**Results for crystals of space group Pm: minimum direct gaps**

Runs in VASP with r2SCAN+rVV10 gave the minimum direct gaps of the 12 crystals of space group Pm listed in the table. The calculations started from structures already relaxed with r2SCAN+D3(BJ). The mean atomic mass in the table was not calculated in these runs. It follows from the formula.

```
crystal     mean atomic mass (u)  minimum direct gap (eV)
Bi3SbTe6                  151.43                      0.6
BiSbTe2Se                 132.98                      0.4
Sc2BiSbTe6                118.63                      1.0
W4TeSe7                   117.98                      1.3
HfPt3Se5S3                104.56                      0.9
WSeS                       98.29                      1.4
W2SeS3                     90.47                      1.7
In2SeS                     85.17                      1.1
Ga4In4Se7S                 82.69                      0.9
Mo4Se7S                    80.72                      1.3
WMo3Se2S6                  68.50                      1.5
ZrTiP2Cl2                  45.32                      1.8
```

The minimum direct gap was largest for ZrTiP2Cl2 (1.8 eV) and smallest for BiSbTe2Se (0.4 eV). In most cases, a crystal with a larger minimum direct gap showed a lower mean atomic mass.

W4TeSe7 and Ga4In4Se7S were one exception. Although W4TeSe7 had the larger minimum direct gap (1.3 eV, against 0.9 eV for Ga4In4Se7S), its mean atomic mass of 117.98 u was higher than the 82.69 u of Ga4In4Se7S. The 3 crystals that contain antimony had a mean minimum direct gap of 0.7 eV. The others had a mean of 1.3 eV.